Table of density of states near the Fermi level, lattice parameter a and formation energy for crystals of space group P-3m1 that contain nitrogen

For 11 crystals of space group P-3m1 that contain nitrogen, the table gives the density of states near the Fermi level, lattice parameter a and formation energy as calculated with r2SCAN in GPAW 26.7.0. The mean atomic mass is not a calculated result. It follows from the formula.

```
crystal   DOS within 0.2 eV of the Fermi level (states/eV per atom)  mean atomic mass (u)  a (Å)  formation energy (eV/atom)
Hf3CN2                                                          0.2                 95.92  3.237                      -1.689
Hf2MoCN2                                                        0.4                 82.16  3.204                      -1.100
TiMoN2                                                          0.3                 42.96  2.861                      -1.097
CrMoN2                                                          0.6                 43.99  2.786                      -0.456
ZrHf2CN2                                                        0.3                 81.37  3.246                      -1.702
TaNb2CN2                                                        0.4                 67.80  3.123                      -0.958
Nb2CrCN2                                                        0.3                 46.31  3.101                      -0.892
B2PN                                                            0.3                 16.65  2.634                       1.296
TaNbN2                                                          0.3                 75.47  2.913                      -1.095
TaNb2N3                                                         0.4                 68.13  3.119                      -1.069
ZrNb2N3                                                         0.4                 53.18  3.159                      -1.398
```

The lattice parameter a ranges from 2.634 Å for B2PN to 3.246 Å for ZrHf2CN2. The table shows a tendency for lattice parameter a and mean atomic mass to rise together. Compare ZrNb2N3 with TaNbN2: ZrNb2N3 has the larger lattice parameter a, 3.159 Å against 2.913 Å, while its mean atomic mass of 53.18 u is lower than the 75.47 u of TaNbN2.